Calculated energy above the bulk, layer spacing and mean nearest-neighbour distance of sheets that contain chlorine

Listed below are 12 sheets that contain chlorine. For each, the energy above the bulk, layer spacing and mean nearest-neighbour distance were calculated with PET-OMAD-S+D3(BJ), using UPET.

| crystal | form | energy above the bulk (J/m²) | layer spacing (Å) | mean nearest-neighbour distance (Å) |
|---|---|---|---|---|
| ZnCl2 | 3 layers | 0.273 | 5.230 | 2.260 |
| ZrNCl | 2 layers | 0.446 | 8.917 | 2.310 |
| Mg3ICl5 | 2 layers | 0.268 | 6.091 | 2.522 |
| ZrTiN2Cl2 | 2 layers | 0.463 | 8.859 | 2.206 |
| YScCl6 | 2 layers | 0.260 | 5.764 | 2.489 |
| Zn2NCl | 3 layers | 0.503 | 6.340 | 2.026 |
| YCl3 | 2 layers | 0.240 | 5.797 | 2.616 |
| HfTi3N4Cl4 | 2 layers | 0.401 | 7.530 | 2.140 |
| LiGaCl4 | 2 layers | 0.287 | 5.628 | 2.358 |
| MgCl2 | 2 layers | 0.292 | 5.717 | 2.482 |
| AlCl3 | 2 layers | 0.258 | 5.704 | 2.313 |
| CdCl2 | 3 layers | 0.290 | 5.674 | 2.614 |

Zn2NCl has the highest energy above the bulk, with 0.503 J/m². YCl3 has the lowest, with 0.240 J/m². As a rule, a higher energy above the bulk comes with a smaller mean nearest-neighbour distance. The trend is clear but not strict. CdCl2 and AlCl3 form an exception. The energy above the bulk of CdCl2 is 0.290 J/m², against 0.258 J/m² for AlCl3. The mean nearest-neighbour distance of CdCl2 is 2.614 Å, which is larger than the 2.313 Å of AlCl3. Among the crystals, 4 contain nitrogen. Their mean energy above the bulk is 0.453 J/m², against 0.271 J/m² for the rest.